### Density and volume per atom for crystals that contain platinum

We calculated density and volume per atom for 14 crystals that contain platinum. The method was r2SCAN. The program was VASP 6.6.1. The results are listed below. The column of mean atomic mass comes from the chemical formula alone.

| crystal | mean atomic mass (u) | density (g/cm³) | volume per atom (Å³) |
|---|---|---|---|
| Co3PtSi8 (Cmmm) | 49.71 | 6.2 | 13.3 |
| Al2Pt (I4/mcm) | 83.01 | 8.6 | 16.0 |
| PtBi2 (P31m) | 204.35 | 12.7 | 26.8 |
| Pt2MoSi3 (Pmc2_1) | 95.06 | 10.7 | 14.7 |
| CoPtSi4 (R-3m) | 61.06 | 7.2 | 14.2 |
| Al4CoNiPt2 (Pm) | 76.96 | 9.7 | 13.2 |
| PtSi (Pmmn) | 111.58 | 12.7 | 14.5 |
| ZrPtSb2Cl2 (P2/m) | 100.12 | 6.4 | 25.8 |
| CuPtTeS (I-4m2) | 104.57 | 9.5 | 18.3 |
| PtSbAs (P2_13) | 130.59 | 10.6 | 20.4 |
| Ag3Pt4 (I4/mmm) | 157.70 | 16.3 | 16.1 |
| Ta3Nb3GaPt (R3) | 135.80 | 13.1 | 17.3 |
| Co2NiPt5Si8 (Cm) | 86.04 | 10.4 | 13.7 |
| Ta3Pt4 (I4/mmm) | 189.02 | 19.0 | 16.5 |

The mean atomic masses mostly follow the volumes per atom. A crystal with a larger volume per atom usually has a higher mean atomic mass. Compare ZrPtSb2Cl2 with Ag3Pt4. The volume per atom of ZrPtSb2Cl2, 25.8 Å³, is larger than the 16.1 Å³ of Ag3Pt4. The mean atomic mass of ZrPtSb2Cl2, 100.12 u, is lower than the 157.70 u of Ag3Pt4. This goes against the tendency. The volume per atom ranges from 13.2 Å³ for Al4CoNiPt2 to 26.8 Å³ for PtBi2.